### Current results on surface energy and mean nearest-neighbour distance for films with (001) faces

This report covers 14 films with (001) faces. For each of them I calculated the surface energy and mean nearest-neighbour distance with LDA in SIESTA 5.4.2, and the table gives the values.

| crystal | crystal structure | film | surface energy (J/m²) | mean nearest-neighbour distance (Å) |
|---|---|---|---|---|
| CrGeTe2(001) | Pnnm | 4.0 Å | 0.439 | 2.712 |
| Ru(001) | fcc | 9.4 Å | 3.802 | 2.599 |
| Al2Ni(001) | Immm | 12.0 Å | 1.824 | 2.513 |
| CoSb2(001) | P2_1/c | 5.8 Å | 1.070 | 2.432 |
| SrF2(001) | Pnma | 14.8 Å | 0.879 | 2.388 |
| Fe4Co(001) | I4/mmm | 21.1 Å | 3.648 | 2.381 |
| CdO(001) | rock salt | 11.7 Å | 0.950 | 2.321 |
| Co3Se4(001) | C2/m | 5.3 Å | 1.061 | 2.198 |
| HfN(001) | rock salt | 11.4 Å | 1.950 | 2.190 |
| TaC(001) | rock salt | 4.5 Å | 2.255 | 2.127 |
| MgO(001) | rock salt | 12.6 Å | 1.274 | 2.084 |
| IrO2(001) | rutile | 8.0 Å | 3.413 | 1.903 |
| Li2TiF6(001) | P4_2/mnm | 4.5 Å | 0.518 | 1.863 |
| CaSO4(001) | Cmcm | 7.0 Å | 0.569 | 1.617 |

I find the largest mean nearest-neighbour distance for CrGeTe2(001), at 2.712 Å, and the smallest mean nearest-neighbour distance for CaSO4(001), at 1.617 Å. As far as these results go, there is no clear link between mean nearest-neighbour distance and surface energy. The mean nearest-neighbour distance of SrF2(001), 2.388 Å, is close to that of Fe4Co(001), 2.381 Å. The surface energy is not, since I get 0.879 J/m² and 3.648 J/m².